We calculate the volume per atom and reflectance at 589 nm of 10 crystals that contain mercury with PBEsol, using GPAW, and collect the results in the table below.

| crystal | volume per atom (Å³) | reflectance at 589 nm (%) |
|---|---|---|
| HgTe (P6_3/mmc) | 33.47 | 40.25 |
| CuAgHgSiSe4 (I-4) | 23.63 | 29.51 |
| Mg2HgAs2 (P3m1) | 21.50 | 48.86 |
| Cu2HgGeTe2S2 (Fmm2) | 23.63 | 34.44 |
| Cu2HgSnS4 (I-4) | 20.97 | 30.57 |
| Cu2HgSnSe4 (I-4) | 24.27 | 34.71 |
| Mg4ZnHgAs4 (P3m1) | 20.64 | 45.46 |
| Cu2HgSnTe4 (I-4) | 29.42 | 37.81 |
| Cu2HgGeS4 (I-42m) | 19.65 | 30.89 |
| Mg5HgSe2S4 (P3m1) | 24.19 | 17.76 |

Mg2HgAs2 has the highest reflectance at 589 nm in the table (48.86 %), and Mg5HgSe2S4 has the lowest reflectance at 589 nm (17.76 %). Across the table, the reflectance at 589 nm does not follow the volume per atom in any clear way.